**Table of mean nearest-neighbour distance, layer spacing, density of states near the Fermi level and work function for sheets that contain bismuth**

The data cover 7 sheets that contain bismuth. For each one the table gives the mean nearest-neighbour distance, layer spacing, density of states near the Fermi level and work function. We calculated them with PBE+D3(BJ), using VASP.

<table>
<tr><th>crystal</th><th>form</th><th>mean nearest-neighbour distance (Å)</th><th>layer spacing (Å)</th><th>DOS within 0.2 eV of the Fermi level (states/eV per atom)</th><th>work function (eV)</th></tr>
<tr><td>Bi3N4</td><td>parallel, N over a deeper N</td><td>2.314</td><td>10.46</td><td>0.5</td><td>6.21</td></tr>
<tr><td>TaBiSe2S2</td><td>2 layers</td><td>2.570</td><td>6.10</td><td>0.2</td><td>5.53</td></tr>
<tr><td>Sc2Bi2As3I3</td><td>2 layers</td><td>2.797</td><td>9.65</td><td>0.2</td><td>4.99</td></tr>
<tr><td>Bi3Se4</td><td>2 layers</td><td>2.906</td><td>12.47</td><td>0.4</td><td>4.57</td></tr>
<tr><td>PdBi2</td><td>2 layers</td><td>2.967</td><td>6.50</td><td>0.5</td><td>3.79</td></tr>
<tr><td>NbBiCl</td><td>2 layers</td><td>2.700</td><td>7.54</td><td>0.6</td><td>3.75</td></tr>
<tr><td>NiBBiN</td><td>2 layers</td><td>1.886</td><td>7.86</td><td>0.2</td><td>3.46</td></tr>
</table>

Among these crystals, the work function of Bi3N4 is largest, at 6.21 eV. The work function of NiBBiN is smallest, at 3.46 eV. The layer spacing does not follow the work function in any clear way in these data.